# Crystals of space group F-43m: longitudinal speed of sound, elastic constant C44 and lattice parameter a

This entry gives longitudinal speed of sound, elastic constant C44 and lattice parameter a for 12 crystals of space group F-43m. The values come from GFN1-xTB calculations in tblite.

| crystal | longitudinal speed of sound (km/s) | C44 (GPa) | a (Å) |
|---|---|---|---|
| Si7SnC8 | 9.924 | 163.59 | 9.02 |
| Si7PbC8 | 8.991 | 155.68 | 9.12 |
| Si4GePbN8 | 7.881 | 151.72 | 8.28 |
| Si5SnN8 | 8.988 | 146.53 | 8.09 |
| TiSi4GeN8 | 9.227 | 145.37 | 8.05 |
| TiSi5N8 | 10.048 | 145.29 | 7.98 |
| HfSi4GeN8 | 7.637 | 121.28 | 8.21 |
| HfSi5N8 | 8.158 | 117.07 | 8.15 |
| ZrSi5N8 | 9.050 | 107.90 | 8.14 |
| MgZnGa4O8 | 5.313 | 56.31 | 8.59 |
| MgGa4CdO8 | 4.900 | 46.66 | 8.66 |
| In2AsP | 4.044 | 25.60 | 12.04 |

- The highest elastic constant C44 is that of Si7SnC8, at 163.59 GPa. The lowest elastic constant C44 is that of In2AsP, at 25.60 GPa.
- Elastic constant C44 and longitudinal speed of sound tend to rise together. Where the elastic constant C44 is higher, the longitudinal speed of sound is mostly higher.
- An example that breaks the trend is Si7PbC8, whose elastic constant C44 of 155.68 GPa is higher than the 145.29 GPa of TiSi5N8, but whose longitudinal speed of sound of 8.991 km/s is lower than the 10.048 km/s of TiSi5N8.